## Band gap, effective hole mass and effective electron mass for crystals of four elements

Here are band gap, effective hole mass and effective electron mass for 8 crystals of four elements. The calculations used WC and were carried out in SIESTA. Geometries were taken from an HSE06 relaxation done beforehand.

| crystal | structure | band gap (eV) | hole mass (mₑ) | electron mass (mₑ) |
|---|---|---|---|---|
| CdCu2GeS4 | Aem2 | 0.3 | 0.3 | 0.1 |
| CdCu2GeS4 | P1 | 0.4 | 0.3 | 0.1 |
| Mg2Zn3TeSe4 | R3m | 0.6 | 0.4 | 0.1 |
| GaInAg2O4 | P2/m | 0.3 | 0.7 | 0.3 |
| BaHfAl2O6 | R32 | 3.2 | 1.0 | 0.6 |
| LaYSi2O7 | C2/m | 4.6 | 2.5 | 0.7 |
| BaTiAl2O6 | R32 | 1.7 | 1.0 | 1.0 |
| BaZrAl2O6 | R32 | 3.1 | 1.0 | 1.0 |

Crystals with a larger effective hole mass mostly have a larger effective electron mass as well. LaYSi2O7 and BaTiAl2O6 are one exception to this. The effective hole mass of LaYSi2O7 is larger (2.5 mₑ against 1.0 mₑ). Its effective electron mass is smaller (0.7 mₑ against 1.0 mₑ). The 5 crystals that contain oxygen have a mean effective electron mass of 0.7 mₑ. The others have a mean of 0.1 mₑ. The band gaps here come from WC. They are usually smaller than measured gaps.